### Computed minimum direct gap and mean nearest-neighbour distance of crystals that contain zirconium

The following table gives the minimum direct gap and mean nearest-neighbour distance for 10 crystals that contain zirconium. These values come from r2SCAN calculations carried out in VASP.

| crystal | structure | minimum direct gap (eV) | mean nearest-neighbour distance (Å) |
|---|---|---|---|
| CaZrO3 | P4mm | 4.409 | 2.0991 |
| ZrHfSi2O8 | P422 | 3.939 | 1.7508 |
| ZrTi3O8 | C222 | 2.663 | 1.9457 |
| Zr2N2O | Cc | 2.430 | 2.0658 |
| ZrTiSn2O6 | Amm2 | 2.231 | 1.9646 |
| ZrSnSe2S2 | P-4 | 1.469 | 2.4663 |
| Zr2As2S | P-3m1 | 1.082 | 2.6423 |
| ZrZnCu2Se4 | I-42m | 1.003 | 2.4468 |
| ZrSnS4 | Imma | 0.715 | 2.5630 |
| ZrSeS | C2 | 0.430 | 2.6124 |

The minimum direct gap mostly decreases as the mean nearest-neighbour distance increases. Compared with ZrTi3O8, CaZrO3 has a larger mean nearest-neighbour distance (2.0991 Å against 1.9457 Å) but a larger minimum direct gap (4.409 eV against 2.663 eV), contrary to the trend. The mean nearest-neighbour distance of CaZrO3 (2.0991 Å) is close to that of Zr2N2O (2.0658 Å), whereas their minimum direct gap differs clearly, 4.409 eV compared with 2.430 eV. The minimum direct gap spans from 0.430 eV for ZrSeS to 4.409 eV for CaZrO3. The 5 crystals that contain oxygen have a mean minimum direct gap of 3.134 eV, compared with 0.940 eV for the others.